# Crystals that contain zirconium: volume per atom, basal-plane product of resistivity and mean free path and Drude plasma energy

Unnamed-code calculations with PBEsol gave the volume per atom, basal-plane product of resistivity and mean free path and Drude plasma energy of the 16 crystals that contain zirconium set out in the table.

\begin{tabular}{lrrrr}
\hline
crystal & structure & volume per atom (Å³) & basal-plane product of resistivity and mean free path (×10⁻¹⁶ Ω m²) & Drude plasma energy (eV) \\
\hline
ZrWSi2 & P-6m2 & 17.007 & 9.854 & 4.71 \\
Zr2Ir & I4/mcm & 19.666 & 11.700 & 3.58 \\
ZrTi & WC type & 19.679 & 14.088 & 3.70 \\
ZrInN2 & P4/mmm & 12.457 & 9.672 & 6.26 \\
Zr2N & CdI2 type & 15.957 & 9.867 & 4.06 \\
Zr2Hf2C & P4/mmm & 18.740 & 11.399 & 3.89 \\
MgZr3 & I4/mmm & 21.624 & 25.967 & 2.50 \\
ZrHfCN & R3m & 12.061 & 10.280 & 6.64 \\
ZrTa2C3 & I4/mmm & 11.456 & 9.350 & 6.68 \\
ZrNbC2 & P4/mmm & 11.795 & 10.606 & 5.92 \\
ZrH & P4\_2/mmc & 12.708 & 16.345 & 4.13 \\
ZrHf2C3 & P-3m1 & 12.387 & 28.890 & 3.40 \\
Zr3CN & R3m & 14.714 & 13.572 & 2.98 \\
ZrIn & P4/nmm & 22.391 & 8.077 & 4.72 \\
ZrNbMoC2 & R3m & 12.954 & 16.914 & 3.86 \\
ZrNbN2 & P-6m2 & 11.049 & 18.264 & 4.28 \\
\hline
\end{tabular}

The highest Drude plasma energy in the table belongs to ZrTa2C3 (6.68 eV), and the lowest to MgZr3 (2.50 eV). By and large, the basal-plane product of resistivity and mean free path falls as the Drude plasma energy rises. Crystals whose Drude plasma energy is higher tend to have a basal-plane product of resistivity and mean free path that is smaller. It does not hold for ZrNbN2 against Zr2Ir: Drude plasma energy 4.28 eV against 3.58 eV, but basal-plane product of resistivity and mean free path 18.264 ×10⁻¹⁶ Ω m² against 11.700 ×10⁻¹⁶ Ω m², so the basal-plane product of resistivity and mean free path of ZrNbN2 is larger. A further case: ZrHfCN has a higher Drude plasma energy than ZrIn (6.64 eV as opposed to 4.72 eV), and yet the basal-plane product of resistivity and mean free path of ZrHfCN, 10.280 ×10⁻¹⁶ Ω m², is larger than that of ZrIn, 8.077 ×10⁻¹⁶ Ω m².